The volume per atom and elastic constant C13 of crystals that contain palladium from calculation

Gathered in the table are 9 crystals that contain palladium, together with their volume per atom and elastic constant C13 as calculated with MACE 0.3.16 using MACE-MPA-0.

```
crystal              volume per atom (Å³)  C13 (GPa)
Pd2PtIrGe2 (P4/nmm)                  16.2        126
FePd4 (R-3m)                         14.9         97
CoNi3Pd4 (R3m)                       13.4        109
Cu2Ag3PdSn2 (R3m)                    17.3         69
In3Cu2Au4Pd3 (P3m1)                  20.1         70
AuPdSnBi (P3m1)                      23.5         56
PdPt3Se8 (R-3)                       20.0         70
PdIrRu2Si2 (P-6m2)                   13.6        211
Pd2Pt3 (R-3m)                        15.5        153
```

The elastic constant C13 spans the range from 56 GPa for AuPdSnBi to 211 GPa for PdIrRu2Si2. In most of these crystals a higher elastic constant C13 is matched by a smaller volume per atom, although this holds as a tendency rather than a rule. One pair that goes against it is Pd2PtIrGe2 and FePd4. Although Pd2PtIrGe2 has the higher elastic constant C13, 126 GPa compared with 97 GPa, its volume per atom of 16.2 Å³ is larger than the 14.9 Å³ of FePd4.